## The maximum atomic spin moment and defect formation energy of point defects in crystals that contain gallium

Each row of the table is one of 12 point defects in crystals that contain gallium. The columns give the maximum atomic spin moment and defect formation energy from PBEsol calculations. The unnamed code was used for all of them.

| crystal | crystal structure | defect | max. spin moment of an atom (μB) | defect formation energy (eV) |
|---|---|---|---|---|
| TbYGa4 | P6/mmm | Ga vacancy, cell of 23 atoms | 5.909 | 1.805 |
| GaFe3Ge2 | P6/mmm | Ge vacancy, cell of 35 atoms | 1.752 | 2.964 |
| NbGa2SbO8 | Cm | Ga vacancy (site 2 of 2), cell of 35 atoms | 0.821 | 9.283 |
| ScAl2GaN4 | Pm | Al vacancy (site 2 of 2), cell of 31 atoms | 0.514 | 9.152 |
| Al4GaInN6 | Cm | Al vacancy (site 1 of 4), cell of 23 atoms | 0.479 | 9.527 |
| Ga2CdO4 | spinel | Ga vacancy, cell of 27 atoms | 0.373 | 9.096 |
| Sc2AlGaO6 | R3 | Al vacancy, cell of 39 atoms | 0.353 | 12.559 |
| AlGa3O6 | R3 | Al vacancy, cell of 39 atoms | 0.335 | 12.336 |
| ScGa5N6 | R3 | N interstitial, cell of 25 atoms | 0.271 | 3.207 |
| Ga3AsN2 | Cmc2_1 | Ga vacancy (3-fold site), cell of 35 atoms | 0.256 | 4.659 |
| AlGa3SbAs2P | Cm | P interstitial, cell of 33 atoms | 0.179 | 2.347 |
| GaMo4S8 | F-43m | Ga-on-S antisite (4-fold site), cell of 26 atoms | 0.000 | 3.330 |

In this table, knowing the maximum atomic spin moment of a crystal tells us little about its defect formation energy. Of all crystals in the table, the Al vacancy in Sc2AlGaO6 has the highest defect formation energy, at 12.559 eV. The lowest defect formation energy belongs to the Ga vacancy in TbYGa4, at 1.805 eV. We treat only neutral defects. The energies assume atoms come from or go to the pure elements.